### Formation energy, band gap, mean nearest-neighbour distance and density of crystals of space group P31m from calculation

Calculations with r2SCAN in VASP 6.6.1 supplied the formation energy, band gap, mean nearest-neighbour distance and density shown here for 14 crystals of space group P31m.

| crystal | formation energy (eV/atom) | band gap (eV) | mean nearest-neighbour distance (Å) | density (g/cm³) |
|---|---|---|---|---|
| Al2Ga3InN6 | −0.917 | 2.6 | 1.9309 | 5.48 |
| Zn6Cd6Te2SeS9 | −0.783 | 1.2 | 2.4197 | 4.83 |
| Cd12Te2SeS9 | −0.728 | 0.6 | 2.5740 | 5.01 |
| TaNbC | −0.640 | 0.0 | 2.1824 | 11.36 |
| Cd3Te2S | −0.611 | 0.8 | 2.6685 | 5.45 |
| Al2Ga3InP3N3 | −0.559 | 0.0 | 2.0794 | 4.47 |
| Al2Ga3InAs3N3 | −0.437 | 0.0 | 2.1033 | 5.26 |
| In6As5N | −0.290 | 0.0 | 2.4426 | 5.77 |
| Ga6Sb3AsP2 | −0.281 | 0.0 | 2.4565 | 5.13 |
| Al2Ga3InSb3N3 | −0.215 | 0.0 | 2.1806 | 5.45 |
| In6Sb5N | −0.134 | 0.0 | 2.5506 | 5.87 |
| In6AsN5 | −0.090 | 0.0 | 2.2011 | 6.67 |
| Al2Ga3SbAs3N3 | −0.074 | 0.0 | 2.1014 | 5.18 |
| SiGe8Sn3 | 0.086 | 0.0 | 2.5091 | 5.24 |

As a rule, though not always, the entries with a larger band gap show a lower formation energy. Cd3Te2S and Cd12Te2SeS9 run against this tendency: Cd3Te2S has the larger band gap of the two (0.8 eV against 0.6 eV), yet its formation energy is higher (−0.611 eV/atom against −0.728 eV/atom). Values of formation energy range from −0.917 eV/atom for Al2Ga3InN6 up to 0.086 eV/atom for SiGe8Sn3.